Computed outward shift of the neighbours and maximum shift of a host atom for germanium vacancies

This table covers 14 germanium vacancies. For each it gives outward shift of the neighbours and maximum shift of a host atom, as calculated with GFN1-xTB using tblite.

```
crystal   crystal structure                                                                                         defect  mean outward shift of neighbours (Å)  max. shift of a host atom (Å)
Si2Ge                    Pm                                                     Ge vacancy (site 2 of 4), cell of 23 atoms                                −0.165                            0.4
Si3Ge7                  R3m                                                     Ge vacancy (site 5 of 7), cell of 29 atoms                                −0.128                            0.1
SiGe6                  R-3m                                                     Ge vacancy (site 5 of 6), cell of 55 atoms                                −0.638                            2.3
Ge3C                   P3m1                                                     Ge vacancy (site 2 of 6), cell of 31 atoms                                −0.227                            0.3
GeSn3                 P-4m2                          Ge vacancy, −1.6% biaxial strain in the (001) plane, cell of 31 atoms                                −0.725                            0.7
Si2Ge5Sn               P3m1                                           Ge vacancy (next to 3 Si and 1 Sn), cell of 31 atoms                                −0.535                            2.0
SiGeSn2                P3m1                                                    Ge vacancy (next to 4 Sn), cell of 31 atoms                                −0.714                            0.8
SiGe                   Amm2  Ge vacancy (next to 2 Ge and 2 Si), −1.2% biaxial strain in the (100) plane, cell of 31 atoms                                −0.273                            0.3
Si3Ge5                P-42m             Ge vacancy (next to 4 Ge), −1% biaxial strain in the (001) plane, cell of 31 atoms                                −0.203                            0.2
Si8Ge3Sn               P3m1                                                     Ge vacancy (site 1 of 3), cell of 35 atoms                                −0.543                            1.0
Si4Ge3Sn               P3m1                                                     Ge vacancy (site 2 of 3), cell of 31 atoms                                −0.139                            0.2
GeC                   P-6m2                                                                   Ge vacancy, cell of 35 atoms                                 0.229                            0.2
GeSn                   P3m1                                                     Ge vacancy (site 3 of 4), cell of 31 atoms                                −0.691                            0.8
SiGe11                   Cm                                                   Ge vacancy (site 11 of 11), cell of 23 atoms                                −0.067                            0.1
```

The outward shift of the neighbours and the maximum shift of a host atom tend to run opposite. A larger outward shift of the neighbours usually comes with a smaller maximum shift of a host atom. Not every pair fits. For the Ge vacancy in Si2Ge5Sn the outward shift of the neighbours is −0.535 Å, for the Ge vacancy in GeSn3 it is −0.725 Å, so the Ge vacancy in Si2Ge5Sn has the larger outward shift of the neighbours. Its maximum shift of a host atom, 2.0 Å, is still larger than that of the Ge vacancy in GeSn3, 0.7 Å. The Ge vacancy in Si2Ge5Sn and the Ge vacancy in Si8Ge3Sn nearly match in outward shift of the neighbours, at −0.535 Å and −0.543 Å. They differ clearly in maximum shift of a host atom, at 2.0 Å and 1.0 Å.